Crystals that contain molybdenum, calculated Fermi velocity and density of states near the Fermi level

The table below lists the Fermi velocity and density of states near the Fermi level of 7 crystals that contain molybdenum, calculated with PW91 in FLEUR. Before these calculations, all structures were relaxed with PBE. The mean atomic mass listed was obtained from the formula of each crystal.

```
crystal  structure  mean Fermi velocity (×10⁵ m/s)  DOS within 0.2 eV of the Fermi level (states/eV per atom)  mean atomic mass (u)
WMo3          Cmmm                            7.40                                                        0.6                   118
TaMo          Cmmm                            6.53                                                        0.7                   138
ReMo          P3m1                            3.73                                                        1.1                   141
NbMo3         Cmmm                            6.75                                                        0.5                    95
TaMoN2        Imm2                            4.83                                                        0.4                    76
TaMoN2        Pmm2                            4.32                                                        0.4                    76
TiMo2       I4/mmm                            4.75                                                        0.8                    80
```

In most cases, the crystals with the higher density of states near the Fermi level also showed the higher mean atomic mass. The trend did not hold for TiMo2 compared with WMo3. Although TiMo2 had the higher density of states near the Fermi level (0.8 states/eV per atom versus 0.6 states/eV per atom), its mean atomic mass (80 u) was lower than that of WMo3 (118 u). The 3 crystals that contain tantalum had a mean density of states near the Fermi level of 0.5 states/eV per atom, the others one of 0.8 states/eV per atom.